### Calculated band gap and ionisation energy for single layers

We calculated the band gap and ionisation energy of 11 single layers with HSE06, using VASP. The table shows the results. All structures used here had first been relaxed with PBE.

```
crystal     band gap (eV)  ionisation energy (eV)
Y2Te2S              1.354                     6.2
HfSn3Se2S6          1.400                     7.1
VReSe4              1.495                     5.5
Sc2GeTe4            1.532                     5.7
Bi6TeSe3S5          1.547                     6.5
In2S3               1.891                     7.5
PtSe2               1.944                     6.2
WO2                 1.971                     7.0
GeC                 2.843                     5.3
SnPbO2              3.286                     5.2
ZnCdF4              6.192                    10.5
```

Comparing the ionisation energy with the band gap across the table reveals no clear pattern. The band gap of ZnCdF4, 6.192 eV, is the largest value in the table, and that of Y2Te2S, 1.354 eV, is the smallest.